Below are calculated values of density of states near the Fermi level and work function for 15 films that contain silicon. All calculations used PBEsol in GPAW 26.7.0. The geometries used here come from an earlier relaxation with PBE.

```
crystal,crystal structure,film,DOS within 0.2 eV of the Fermi level (states/eV per atom),work function (eV)
VWMoSi2Ge(100),–,"8 Å, V at the surface",0.788,4.047
TiTaSiGe(100),Pmmn,3.6 Å,0.776,4.088
ZrSi(010),Pnma,3.8 Å,0.622,3.953
WMoSi2GeSn(100),–,"8 Å, Sn at the surface",0.597,4.483
HfTiSi4(110),F222,8.5 Å,0.587,4.139
Ta2NbSi6(001),C222,19.8 Å,0.584,4.274
WMoSi4(100),Cmmm,9.1 Å,0.464,4.388
Pt2SiGe(010),–,"12 Å, Ge at the surface",0.442,4.757
NiPdSi2(100),Pmn2_1,8.5 Å,0.425,4.772
TiSiN2(11-20),R-3m,8.3 Å,0.394,4.227
Ni3Si2Ge(001),–,"8 Å, Ge at the surface",0.377,4.585
NbSiC2(11-20),P3m1,4.8 Å,0.355,4.324
PdPtSi2(110),Pmc2_1,9.2 Å,0.351,4.874
PdSi(001),P2_13,7.3 Å,0.338,4.675
Si2Ge3Sn2C(010),Cm,9.7 Å,0.314,4.435
```

As a rule, the density of states near the Fermi level is lower for the crystals whose work function is larger. The tendency does not hold for WMoSi2GeSn(100) and TiSiN2(11-20). Although WMoSi2GeSn(100) has the larger work function, 4.483 eV against 4.227 eV, its density of states near the Fermi level of 0.597 states/eV per atom is higher than the 0.394 states/eV per atom of TiSiN2(11-20). The density of states near the Fermi level is highest for VWMoSi2Ge(100), at 0.788 states/eV per atom, and lowest for Si2Ge3Sn2C(010), at 0.314 states/eV per atom.